**Comparison of films that contain aluminium by band gap, mean nearest-neighbour distance and surface energy**

For 6 films that contain aluminium, the table gives the band gap, mean nearest-neighbour distance and surface energy. These are calculated values, obtained with optB88-vdW in CP2K.

```
crystal         crystal structure    film  band gap (eV)  mean nearest-neighbour distance (Å)  surface energy (J/m²)
AlInSbN(11-20)               P3m1   3.9 Å            1.4                                 2.08                   0.30
InAlSb2(11-20)               P3m1   4.5 Å            1.5                                 2.71                   0.44
AlGaAsN(11-20)               P3m1   5.4 Å            0.4                                 2.01                   0.56
Al4SbAs2P(010)                 Cm  10.2 Å            1.0                                 2.44                   0.82
Al2Cu(101)                 I4/mcm   7.5 Å            0.0                                 2.53                   1.07
AlNi(110)               CsCl type   8.2 Å            0.0                                 2.45                   1.65
```

- The 3 crystals that contain antimony have a mean band gap of 1.3 eV. The others average 0.1 eV.
- There is a general tendency for a larger band gap to go with a lower surface energy. Do not expect it to hold for every pair.
- InAlSb2(11-20) runs against this trend. Its band gap is larger than that of AlInSbN(11-20) (1.5 eV against 1.4 eV), yet its surface energy is higher (0.44 J/m² against 0.30 J/m²).